We ran PBEsol calculations in Elk 10.4.9 for 9 crystals of two elements. The table shows the resulting Fermi velocity and net spin moment per atom. The relaxed structures come from LDA. The mean atomic mass is not a calculated result. It follows from the formula.

```json
[
  {"crystal": "MnSe (rock salt)", "mean atomic mass (u)": 67, "mean Fermi velocity (×10⁵ m/s)": 5.75, "net moment per atom (μB)": 2.078},
  {"crystal": "MnPt (CsCl type)", "mean atomic mass (u)": 125, "mean Fermi velocity (×10⁵ m/s)": 5.29, "net moment per atom (μB)": 2.175},
  {"crystal": "MnAl (CsCl type)", "mean atomic mass (u)": 41, "mean Fermi velocity (×10⁵ m/s)": 2.81, "net moment per atom (μB)": 0.904},
  {"crystal": "GdAg (CsCl type)", "mean atomic mass (u)": 133, "mean Fermi velocity (×10⁵ m/s)": 3.75, "net moment per atom (μB)": 3.590},
  {"crystal": "MnFe (CsCl type)", "mean atomic mass (u)": 55, "mean Fermi velocity (×10⁵ m/s)": 3.17, "net moment per atom (μB)": 1.466},
  {"crystal": "MnTe (rock salt)", "mean atomic mass (u)": 91, "mean Fermi velocity (×10⁵ m/s)": 5.28, "net moment per atom (μB)": 2.054},
  {"crystal": "MnS (rock salt)", "mean atomic mass (u)": 43, "mean Fermi velocity (×10⁵ m/s)": 5.90, "net moment per atom (μB)": 1.855},
  {"crystal": "MnPd (CsCl type)", "mean atomic mass (u)": 81, "mean Fermi velocity (×10⁵ m/s)": 5.68, "net moment per atom (μB)": 2.184},
  {"crystal": "CrN (rock salt)", "mean atomic mass (u)": 33, "mean Fermi velocity (×10⁵ m/s)": 3.17, "net moment per atom (μB)": 0.739}
]
```

Where the net spin moment per atom is larger, the mean atomic mass is usually higher too. MnSe is an exception. Its net spin moment per atom is larger than that of MnTe (2.078 μB against 2.054 μB), but its mean atomic mass is lower (67 u against 91 u). Replacing one element by the next in its group does not move the net spin moment per atom in one direction (MnS 1.855 μB, MnSe 2.078 μB, MnTe 2.054 μB).